### Lattice parameter a and density for a set of crystals with the rock-salt structure

Calculations with LDA in VASP 6.6.1 were carried out for 17 crystals with the rock-salt structure, and the resulting lattice parameter a and density are tabulated below. Unlike the other columns, the mean atomic mass is obtained from the formula alone and was not calculated.

```
crystal  a (Å)  density (g/cm³)  mean atomic mass (u)
HfN      4.464             14.4                    96
ReSb     5.378             13.2                   154
LuBi     6.072             11.4                   192
MoSb     5.422              9.1                   109
BiP      5.737              8.4                   120
CeN      4.968              8.3                    77
NbCu     5.016              8.2                    78
SnO      4.992              7.2                    67
LaTe     6.347              6.9                   133
LaSe     5.979              6.8                   109
SnTe     6.239              6.7                   123
BaPb     7.008              6.6                   172
CdS      5.329              6.3                    72
AlCo     4.683              5.6                    43
SrO      5.076              5.3                    52
ScAs     5.363              5.2                    60
YS       5.418              5.1                    60
```

Of the crystals listed, BaPb has the largest lattice parameter a (7.008 Å), while HfN has the smallest lattice parameter a (4.464 Å). On the whole, a larger lattice parameter a is accompanied by a higher mean atomic mass, though some exceptions occur. Exceptions do occur. For ScAs, a lattice parameter a of 5.363 Å is found together with a mean atomic mass of 60 u, and for HfN, a lattice parameter a of 4.464 Å together with a mean atomic mass of 96 u. Thus ScAs has the larger lattice parameter a, but its mean atomic mass is lower. With lattice parameter a values of 5.378 Å and 5.363 Å, ReSb and ScAs are nearly matched, but the mean atomic mass of ReSb (154 u) differs clearly from that of ScAs (60 u).